## Results for crystals of space group R-3m: elastic constant C12, elastic constant C33, density and elastic constant C13

Below are 14 crystals of space group R-3m with their elastic constant C12, elastic constant C33, density and elastic constant C13, each calculated in UPET using PET-OMat-S.

| crystal | C12 (GPa) | C33 (GPa) | density (g/cm³) | C13 (GPa) |
|---|---|---|---|---|
| Li2NiAg4Pt | 71 | 164.4 | 9.357 | 52.13 |
| Hf2Ti4C5 | 165 | 280.4 | 7.257 | 132.08 |
| Cu3Pt2 | 125 | 257.1 | 14.182 | 123.38 |
| Zr2W3N5 | 302 | 383.7 | 12.149 | 208.96 |
| LuMnIn2Ni4 | 93 | 154.2 | 9.491 | 75.11 |
| Be2AlGaIr4 | 160 | 363.7 | 14.569 | 169.90 |
| LiYTe2 | 19 | 49.9 | 5.054 | 17.21 |
| Mg6BiAs3 | 29 | 44.8 | 3.758 | 33.88 |
| Zr2Ru3N5 | 197 | 391.0 | 8.768 | 190.63 |
| NbWSi2 | 103 | 188.5 | 8.388 | 139.16 |
| FeCoNi6 | 149 | 376.3 | 8.797 | 86.46 |
| Co4Rh | 107 | 360.6 | 9.602 | 78.55 |
| Co3GeSnS2 | 65 | 188.8 | 6.923 | 64.66 |
| Ru3W2 | 209 | 482.5 | 15.009 | 180.22 |

The elastic constant C33 is highest for Ru3W2, at 482.5 GPa, and lowest for Mg6BiAs3, at 44.8 GPa. Crystals with a higher elastic constant C12 tend to have a higher elastic constant C33 as well. Not every pair follows the rule. The elastic constant C12 of Hf2Ti4C5 is higher than that of FeCoNi6, 165 GPa against 149 GPa, yet its elastic constant C33, 280.4 GPa, is lower than that of FeCoNi6, 376.3 GPa.